### A table of maximum atomic spin moment, change in volume per atom, distance to the site's neighbours and maximum gap near the Fermi level for point defects in crystals that contain tin

Each row is one of 8 point defects in crystals that contain tin, and the columns give its maximum atomic spin moment, change in volume per atom, distance to the site's neighbours and maximum gap near the Fermi level as calculated with r2SCAN using VASP 6.6.1.

\begin{tabular}{lrrrrrr}
\hline
crystal & crystal structure & defect & max. spin moment of an atom (μB) & change in volume (\%) & mean distance to neighbours (Å) & max. gap near the Fermi level (eV) \\
\hline
HfSn3O8 & Pmmm & V-doped, cell of 24 atoms & 1.0 & -2.397 & 1.970 & 0.826 \\
Cu2ZnSnS4 & I-4 & V-doped, cell of 32 atoms & 1.5 & -1.790 & 2.279 & 0.567 \\
WSnO4 & P2\_13 & In-doped, cell of 24 atoms & 0.4 & -1.672 & 2.211 & 1.458 \\
TiSnS4 & I-4 & Al-doped, cell of 30 atoms & 0.1 & -1.343 & 2.252 & 1.341 \\
SnS2 & I-42d & Sb-doped, cell of 30 atoms & 0.1 & 1.056 & 2.510 & 1.191 \\
Si2Ge3SnN8 & Pm & 6.25\% C & 0.4 & 1.095 & 1.939 & 1.226 \\
WSnO5 & C2 & In-doped, cell of 28 atoms & 0.7 & 1.349 & 2.147 & 1.891 \\
GeSnO4 & Cmmm & 25\% Ta & 0.6 & 3.520 & 2.030 & 1.918 \\
\hline
\end{tabular}

Among these crystals, V-doped HfSn3O8 has the smallest change in volume per atom (-2.397 %) and GeSnO4 with 25% Ta the largest (3.520 %). As a rule, the larger the maximum gap near the Fermi level, the larger the change in volume per atom, though not without exceptions. One pair that goes against it is In-doped WSnO4 (maximum gap near the Fermi level 1.458 eV, change in volume per atom -1.672 %) and Sb-doped SnS2 (maximum gap near the Fermi level 1.191 eV, change in volume per atom 1.056 %). In-doped WSnO4 has the larger maximum gap near the Fermi level, yet its change in volume per atom is smaller.